For 13 crystals of space group Pm, the lattice parameter b and mean nearest-neighbour distance were calculated with LDA using SIESTA 5.4.2. The results are collected in the following table.

```
crystal      b (Å)  mean nearest-neighbour distance (Å)
WMo3Te7S     3.422                                 2.67
Mg2In2HgSn   4.361                                 3.02
Pb4TeSeS2    4.293                                 2.91
TaV2BiO10    3.759                                 1.82
Ni3PdSi4     3.320                                 2.28
HfTa3Si4     3.740                                 2.49
HfTiNbWO8    2.955                                 1.97
Co2NiPtSi4   3.286                                 2.26
Al2Ga3In3N8  3.250                                 1.94
Mg2In2HgPb   4.451                                 2.98
Ti3NbSi4     3.614                                 2.46
CoNi2PdB4    2.984                                 1.94
ZrHfNiP      3.558                                 2.45
```

Crystals with a larger lattice parameter b tend to have a larger mean nearest-neighbour distance as well. TaV2BiO10 and Ni3PdSi4 run against this tendency. TaV2BiO10 has the larger lattice parameter b of the two (3.759 Å against 3.320 Å), yet its mean nearest-neighbour distance is smaller (1.82 Å against 2.28 Å). Although the lattice parameter b is almost identical for TaV2BiO10 and HfTa3Si4, at 3.759 Å and 3.740 Å, their mean nearest-neighbour distance differs markedly: 1.82 Å against 2.49 Å.